# Nitrogen interstitials compared by maximum shift of a host atom and defect formation energy

This table holds calculated values of maximum shift of a host atom and defect formation energy for 10 nitrogen interstitials. The calculations used MACE-MPA-0 and were run in MACE 0.3.16.

```
crystal    crystal structure                            defect  max. shift of a host atom (Å)  defect formation energy (eV)
Nb4CN2                 I-4m2  N interstitial, cell of 36 atoms                          0.057                        -1.093
Al2Cu           antifluorite  N interstitial, cell of 25 atoms                          0.378                         0.549
Co                       fcc  N interstitial, cell of 28 atoms                          0.077                         0.731
NiSi2               fluorite  N interstitial, cell of 25 atoms                          0.454                         0.832
Rh                       fcc  N interstitial, cell of 28 atoms                          0.082                         1.508
Sc2AlGaN4                I-4  N interstitial, cell of 33 atoms                          0.631                         1.773
ScAlIn2N4               Cmmm  N interstitial, cell of 33 atoms                          0.656                         2.264
Sc4AlN5                 C2/m  N interstitial, cell of 31 atoms                          0.878                         3.064
B6PN5                   P31m  N interstitial, cell of 37 atoms                          0.555                         3.087
Si3N4                   P31c  N interstitial, cell of 29 atoms                          0.967                         4.255
```

Crystals with a larger maximum shift of a host atom mostly have a higher defect formation energy as well. Compare the N interstitial in ScAlIn2N4 and the N interstitial in B6PN5: the maximum shift of a host atom is 0.656 Å for the N interstitial in ScAlIn2N4 and 0.555 Å for the N interstitial in B6PN5, while the defect formation energy is 2.264 eV and 3.087 eV. Against the tendency, the defect formation energy of the N interstitial in ScAlIn2N4 is lower. Among the 6 crystals that contain nitrogen, the defect formation energy averages 2.225 eV. Outside this group the average is 0.905 eV.